All values in the following table come from EAM calculations in LAMMPS and give the mean nearest-neighbour distance and surface energy of 18 films with (100) faces.

| crystal | crystal structure | film | mean nearest-neighbour distance (Å) | surface energy (J/m²) |
|---|---|---|---|---|
| Fe2Ni3(100) | C2/m | 7.2 Å | 2.4326 | 1.736 |
| WMo(100) | Cmmm | 4.8 Å | 2.7152 | 2.762 |
| NiPd(100) | Pmmn | 8.1 Å | 2.5345 | 1.810 |
| FeNi(100) | C2/m | 4.1 Å | 2.4705 | 1.555 |
| FeCo(100) | Cmmm | 7.1 Å | 2.4337 | 2.001 |
| Ag2Pd(100) | C2/m | 6.9 Å | 2.7625 | 1.070 |
| TiW2(100) | C2/m | 7.8 Å | 2.6871 | 2.238 |
| Ni3Pd2(100) | C2/m | 11.0 Å | 2.5129 | 1.826 |
| CoNiPt(100) | Imm2 | 4.0 Å | 2.5096 | 2.683 |
| Al5Ag(100) | C2/m | 14.0 Å | 2.8288 | 0.980 |
| FeNi4(100) | C2/m | 7.2 Å | 2.4350 | 1.955 |
| TaW2Mo2(100) | C2/m | 19.4 Å | 2.7090 | 2.919 |
| Fe5Ni2(100) | C2/m | 4.1 Å | 2.4404 | 1.719 |
| AlAg8(100) | I4/mmm | 4.3 Å | 2.7883 | 1.114 |
| Al2Cu(100) | I4/mcm | 6.1 Å | 2.5212 | 1.280 |
| TiW4(100) | C2/m | 6.4 Å | 2.7094 | 3.178 |
| Al4Cu3(100) | C2/m | 8.7 Å | 2.5523 | 1.217 |
| CoCu(100) | C2/m | 12.3 Å | 2.4982 | 1.691 |

The highest surface energy in the table belongs to TiW4(100) (3.178 J/m²), and the lowest to Al5Ag(100) (0.980 J/m²). In this table the surface energy and the mean nearest-neighbour distance show no clear relation to each other. For the 4 crystals that contain tungsten, the surface energy averages 2.774 J/m², whereas the other crystals come to 1.617 J/m² on average.